# Numerical experiment: density, minimum optical phonon frequency, elastic constant C11 and bulk modulus of crystals that contain cobalt

The table lists the density, minimum optical phonon frequency, elastic constant C11 and bulk modulus of 15 crystals that contain cobalt, all calculated with SevenNet-l3i5 in SevenNet 0.13.0.

```
crystal      structure  density (g/cm³)  min. optical phonon at Γ (cm⁻¹)  C11 (GPa)  bulk modulus (GPa)
NbVCo3Cu3        P-4m2            8.815                               72     298.32                 216
Co3PtSi3Ge          R3            9.031                               86     270.83                 207
VCo3Si4             R3            6.052                              158     282.39                 195
Co2Ni2Pd          R-3m            9.612                               71     321.85                 191
CoCu7            P-6m2            8.890                              110     257.52                 185
CoNiPt            P3m1           13.273                               79     265.87                 172
Co2Ni2Pt           R3m           11.841                               57     321.31                 160
LaCo3Si2        P6/mmm            7.051                               52     221.60                 151
Al4CoNiPd2        I4mm            6.859                               73     215.98                 150
Ti2Co2NiSi4       P3m1            5.039                               91     199.23                 145
Al6CoRu3          P3m1            5.745                               65     180.23                 136
Cr2CoPb        Heusler           10.069                               34     142.04                 123
CoNiGe4           R-3m            7.553                               51     137.66                 112
Al6CoCu2Ag        P3m1            4.915                               67     163.94                 106
CoNi3Ge8        P4/mmm            7.417                               41     123.86                 101
```

The elastic constant C11 ranges from 123.86 GPa for CoNi3Ge8 to 321.85 GPa for Co2Ni2Pd. On the whole, the elastic constant C11 is higher where the bulk modulus is higher. The tendency fails for Co3PtSi3Ge relative to Co2Ni2Pt: the bulk modulus is higher for Co3PtSi3Ge (207 GPa, as against 160 GPa), whereas the elastic constant C11 is lower (270.83 GPa, as against 321.31 GPa). The 3 crystals that contain platinum have a mean elastic constant C11 of 286.00 GPa, the remainder one of 212.05 GPa.